## Computed values of work function and density of states near the Fermi level for films with (100) faces

Below are 6 films with (100) faces with their work function and density of states near the Fermi level. All values are calculated, with revPBE in SIESTA. All calculations start from structures that I relaxed earlier with PBEsol.

```
crystal,crystal structure,film,work function (eV),DOS within 0.2 eV of the Fermi level (states/eV per atom)
NiSi(100),Pnma,10.2 Å,4.56,0.4
RhTe2(100),Pnnm,5.4 Å,4.44,0.8
TiNi4W(100),C2/m,11.6 Å,4.36,0.9
Co2C(100),Pnnm,4.3 Å,4.22,1.6
LaSn2(100),Cmmm,6.8 Å,3.28,0.9
SrSnP(100),P4/nmm,6.5 Å,2.88,0.2
```

In these data the work function shows no clear dependence on the density of states near the Fermi level. The work function ranges from 2.88 eV for SrSnP(100) to 4.56 eV for NiSi(100).